### Point defects in crystals that contain zinc: change in volume per atom and maximum gap near the Fermi level

The values in the following table are the change in volume per atom and maximum gap near the Fermi level of 8 point defects in crystals that contain zinc. I obtained them from r2SCAN calculations carried out in the unnamed code.

\begin{tabular}{lrrrr}
\hline
crystal & crystal structure & defect & change in volume (\%) & max. gap near the Fermi level (eV) \\
\hline
Mg5ZnO6 & Amm2 & 3.33\% Li & -0.4 & 2.96 \\
Zn3Hg2Se5 & R3m & Cd-doped, cell of 30 atoms & 1.6 & 0.21 \\
ZnAg2SnS4 & Pmn2\_1 & As-doped, cell of 32 atoms & 0.8 & 0.51 \\
MgZnGe2O6 & R3 & F-doped, cell of 40 atoms & 2.4 & 3.44 \\
Cu2ZnSnSe4 & I-4 & 20\% Ir & -1.6 & 0.34 \\
MgZnSe2 & R-3m & Br-doped, cell of 52 atoms & 0.8 & 0.94 \\
ZnS & P6\_3mc & 25\% Sn & 13.8 & 0.54 \\
Mg2Zn4Te3S3 & Cm & Au-doped, cell of 36 atoms & -0.3 & 1.08 \\
\hline
\end{tabular}

- I find no clear connection between change in volume per atom and maximum gap near the Fermi level among these crystals.
- Taking only the 4 crystals that contain magnesium, I get a mean maximum gap near the Fermi level of 2.10 eV. For the rest the mean is 0.40 eV.
- Of the crystals listed, F-doped MgZnGe2O6 has the largest maximum gap near the Fermi level, 3.44 eV, and Cd-doped Zn3Hg2Se5 the smallest, 0.21 eV.